## Computed defect formation energy and maximum gap near the Fermi level of copper interstitials in crystals that contain oxygen

Using GPAW with PBEsol, we computed the defect formation energy and maximum gap near the Fermi level of 7 copper interstitials in crystals that contain oxygen. The results are listed in the table.

```
crystal,crystal structure,defect,defect formation energy (eV),max. gap near the Fermi level (eV)
CaSbAsO6,P312,"Cu interstitial, cell of 28 atoms",3.1,0.7
ZnO,wurtzite,"Cu interstitial, cell of 37 atoms",3.3,0.8
AlH6ClO4,C2/c,"Cu interstitial, cell of 49 atoms",3.5,1.3
ZnSiO3,C2/m,"Cu interstitial, cell of 31 atoms",3.6,1.6
SiO2,P4_12_12,"Cu interstitial, cell of 25 atoms",4.1,1.4
Zr2HfTiO8,I-4,"Cu interstitial, cell of 25 atoms",4.3,2.2
Zr3HfO8,P-42m,"Cu interstitial, cell of 25 atoms",5.4,2.8
```

The highest defect formation energy in the table was found for the Cu interstitial in Zr3HfO8, at 5.4 eV, while the lowest defect formation energy was that of the Cu interstitial in CaSbAsO6, at 3.1 eV. When the crystals were compared, those with a higher defect formation energy mostly also had a larger maximum gap near the Fermi level. The Cu interstitial in SiO2 and the Cu interstitial in ZnSiO3 went against this. With 4.1 eV, the Cu interstitial in SiO2 had a higher defect formation energy than the Cu interstitial in ZnSiO3, which had 3.6 eV. Even so, the maximum gap near the Fermi level of the Cu interstitial in SiO2, 1.4 eV, was smaller than that of the Cu interstitial in ZnSiO3, 1.6 eV.